Calculated values of volume per atom and band gap for 11 crystals of space group Imm2 that contain selenium follow. All runs used PBE in GPAW.

| crystal | volume per atom (Å³) | band gap (eV) |
|---|---|---|
| GeSb2Te3Se | 32.199 | 0.000 |
| TiSnAs2Se2 | 22.289 | 0.000 |
| Cd2HgSe3 | 29.982 | 0.000 |
| Cu2GeSe3 | 22.467 | 0.000 |
| In2Se3 | 30.963 | 0.217 |
| SnPb4Te3SeS | 32.153 | 0.394 |
| Cd3Te2Se | 33.654 | 0.471 |
| Ga2SeS2 | 23.985 | 0.486 |
| Na2Bi2SeS3 | 24.755 | 0.750 |
| Zn3TeSe2 | 25.366 | 0.931 |
| MgCd2Se2S | 27.277 | 1.200 |

Cd3Te2Se has the largest volume per atom in the table (33.654 Å³), and TiSnAs2Se2 has the smallest (22.289 Å³). Across these entries, volume per atom and band gap vary without a clear connection. Averaged over the 4 crystals that contain tellurium, the volume per atom is 30.843 Å³. The remaining crystals average 25.960 Å³.